**A table of band gaps for crystals of three elements**

Take 13 crystals of three elements. Their band gaps were worked out with PBE in CP2K, and that is what the table shows. The crystal structures were relaxed beforehand with rev-vdW-DF2, and these calculations start from those structures. Keep in mind that the mean atomic mass is fixed by the formula and isn't calculated.

\begin{tabular}{lrr}
\hline
crystal & mean atomic mass (u) & band gap (eV) \\
\hline
WTeSe (P-3m1) & 130 & 0.65 \\
Hf2Te2C (I4/mmm) & 125 & 0.00 \\
NbMoTe4 (P-6m2) & 117 & 0.00 \\
WMo2Se6 (P3m1) & 94 & 0.90 \\
WMo3Se8 (Pmm2) & 92 & 0.88 \\
W2SeS3 (P3m1) & 90 & 0.93 \\
TaMoS4 (P-6m2) & 68 & 0.00 \\
ZnSnO2 (P4/nmm) & 54 & 1.31 \\
Al2SbCl (P-6m2) & 53 & 0.00 \\
SiSeCl2 (C2/m) & 44 & 0.00 \\
Zn3GeO4 (R3m) & 42 & 0.25 \\
Si2GeC2 (Imm2) & 31 & 0.00 \\
MnPO3 (C2/m) & 27 & 1.43 \\
\hline
\end{tabular}

As far as this table goes, the mean atomic mass and the band gap have no clear connection. ZnSnO2 and Al2SbCl have nearly the same mean atomic mass, 54 u and 53 u, yet their band gaps are clearly apart, at 1.31 eV and 0.00 eV.